Density, shear modulus, band gap and transverse speed of sound across crystals that contain arsenic, computed values

The values in the table are computed ones: the density, shear modulus, band gap and transverse speed of sound of 9 crystals that contain arsenic, from r2SCAN+D3(BJ) runs in VASP.

```
crystal          structure  density (g/cm³)  shear modulus (GPa)  band gap (eV)  transverse speed of sound (km/s)
Al4As3P              P-43m             3.44                47.07          1.669                              3.70
AlAs           zinc blende             3.75                45.50          1.785                              3.48
Ga2AsP               P-4m2             4.80                53.19          1.529                              3.33
Al4Ga2Sb3As2P           Pm             4.36                39.22          0.672                              3.00
Al4Ga2Sb3As3            Pm             4.52                38.42          0.805                              2.92
AlGaInAs3             P3m1             4.97                39.34          0.693                              2.81
CdSnAs2              I-42d             5.66                25.70          0.000                              2.13
CdSnAs2               R-3m             7.07                31.96          0.000                              2.13
CdSnAs2              P-4m2             5.67                24.91          0.000                              2.10
```

Sorted from the highest shear modulus to the lowest shear modulus, the list starts with Ga2AsP at 53.19 GPa and ends with CdSnAs2 (P-4m2) at 24.91 GPa. There is a tendency in the table: a higher transverse speed of sound mostly comes with a higher shear modulus. An example that breaks the trend is Al4As3P, which has a higher transverse speed of sound than Ga2AsP (3.70 km/s and 3.33 km/s) but a shear modulus that is lower (47.07 GPa and 53.19 GPa). If we split the table into the 3 crystals that contain cadmium and the rest, the mean shear modulus comes out at 27.52 GPa and 43.79 GPa respectively.